### Calculated band gaps for crystals that contain titanium

For 8 crystals that contain titanium the calculated band gaps are given below. The calculations used revPBE and were run in GPAW. Structural relaxation was done beforehand with PBEsol. Unlike the other columns, the mean atomic mass is taken from the formula rather than calculated.

\begin{tabular}{lrr}
\hline
crystal & mean atomic mass (u) & band gap (eV) \\
\hline
TiO2 (P6\_222) & 27 & 3.314 \\
BaSrTi2O6 (Fm-3m) & 42 & 1.898 \\
Ba2TiO4 (I4/mmm) & 55 & 1.879 \\
TiBr2 (fluorite) & 69 & 0.990 \\
TiWO4 (Cmmm) & 49 & 0.000 \\
HfTi (P4/mmm) & 113 & 0.000 \\
TiAlRu2 (P4/mmm) & 69 & 0.000 \\
Ba2TiNbTe6 (P-3m1) & 118 & 0.000 \\
\hline
\end{tabular}

Crystals with a larger band gap tend to have a lower mean atomic mass, though not in every case. For TiBr2 and TiWO4 the order is different: TiBr2 has the larger band gap (0.990 eV versus 0.000 eV), while its mean atomic mass (69 u) is higher than that of TiWO4 (49 u). Among the 4 crystals that contain oxygen, the mean band gap is 1.773 eV, compared with 0.247 eV for the remaining ones.

As is usual for revPBE, the calculated band gaps are likely to be smaller than measured ones.